Below are the mean nearest-neighbour distance and surface energy of 13 films that contain hafnium. They were calculated with PBEsol. The program was Quantum ESPRESSO.

| crystal | crystal structure | film | mean nearest-neighbour distance (Å) | surface energy (J/m²) |
|---|---|---|---|---|
| HfCoW(110) | Fmmm | 8.5 Å | 2.494 | 2.79 |
| HfTaC2(110) | P4/mmm | 6.8 Å | 2.204 | 1.80 |
| Zr4HfN5(001) | I4/m | 4.5 Å | 2.198 | 1.69 |
| Hf5TiC6(100) | C2/m | 9.7 Å | 2.190 | 3.83 |
| ZrHf3N4(010) | C2/m | 8.0 Å | 2.160 | 3.04 |
| ZrHfC2(10-10) | R-3m | 4.7 Å | 2.149 | 4.21 |
| Zr2HfNbN4(11-20) | P-6m2 | 7.7 Å | 2.135 | 2.72 |
| HfMoN2(11-20) | P-6m2 | 4.4 Å | 2.082 | 2.58 |
| HfWO4(101) | P4/mmm | 5.7 Å | 2.077 | 1.10 |
| HfO2(100) | rutile | 12.0 Å | 2.022 | 1.42 |
| Hf3SiO8(100) | Cmmm | 9.9 Å | 1.904 | 1.32 |
| HfMoO5(100) | Pmn2_1 | 5.7 Å | 1.826 | 0.39 |
| HfSiO4(110) | F-43m | 5.8 Å | 1.671 | 1.54 |

ZrHfC2(10-10) has the highest surface energy in the table, at 4.21 J/m². HfMoO5(100) has the lowest, at 0.39 J/m². Crystals with a higher surface energy mostly have a larger mean nearest-neighbour distance as well. Compare ZrHfC2(10-10) with HfTaC2(110). The surface energy is higher for ZrHfC2(10-10) (4.21 J/m² against 1.80 J/m²). The mean nearest-neighbour distance is smaller for ZrHfC2(10-10) (2.149 Å against 2.204 Å). This runs against the tendency. Consider the 5 crystals that contain oxygen. Their surface energy has a mean of 1.15 J/m². The other crystals have a mean surface energy of 2.83 J/m².